We calculated minimum direct gap, mean nearest-neighbour distance and formation energy for 11 crystals that contain hafnium. The method was PBE, and the program was VASP.

```
crystal	structure	minimum direct gap (eV)	mean nearest-neighbour distance (Å)	formation energy (eV/atom)
Ba3Zr2HfO9	P-3m1	3.51	2.2786	-3.35
Mg2Hf3O8	P6_3mc	4.54	2.0599	-3.22
ZrHf2SiO8	I-4m2	4.17	1.8528	-3.18
ZrHfSi2O8	P422	3.44	1.7670	-3.03
HfTiSi2O8	P2	2.72	1.8273	-2.84
SrHfTiPbO6	Pmmm	2.41	2.1646	-2.84
Hf4Si2GeSnO16	P-4m2	3.52	1.8088	-2.82
HfPbO3	I4/mcm	2.36	2.2076	-2.58
Zr2HfPb3O9	P4/mmm	2.45	2.2561	-2.49
HfTiInCuO6	R3	1.09	1.9969	-2.32
HfPbO4	P-4m2	0.62	2.1036	-2.14
```

Mg2Hf3O8 has the largest minimum direct gap in the table, at 4.54 eV. HfPbO4 has the smallest, at 0.62 eV. Sorting by the minimum direct gap roughly sorts the crystals by the formation energy in reverse. The tendency does not hold for ZrHf2SiO8 and Ba3Zr2HfO9. ZrHf2SiO8 has a larger minimum direct gap (4.17 eV vs. 3.51 eV). Its formation energy is nonetheless higher (-3.18 eV/atom vs. -3.35 eV/atom).